The table below collects the density and band gap for 12 crystals that contain fluorine. Every value comes from an r2SCAN+SOC calculation carried out in the unnamed plane-wave code.

```
crystal	structure	density (g/cm³)	band gap (eV)
BaAsF	Cmcm	5.331	0.00
Sr2Ti2Sb2OF2	I4/mmm	5.337	0.00
SnSF2	P4/mmm	3.807	0.00
SrCuTeF	P4/nmm	5.976	1.69
Cs2PtCl3F3	Fmm2	4.387	2.17
ZrIn2F6	C2/m	4.148	2.92
Cs2PtF6	Fm-3m	5.173	3.05
SbF3	Fm-3m	6.667	3.99
PbF2	fluorite	7.860	4.52
YF3	Fm-3m	5.746	6.51
SrGeF6	Fm-3m	3.061	7.28
CaF2	fluorite	3.224	8.03
```

In this table, the density and the band gap show no clear relation to each other.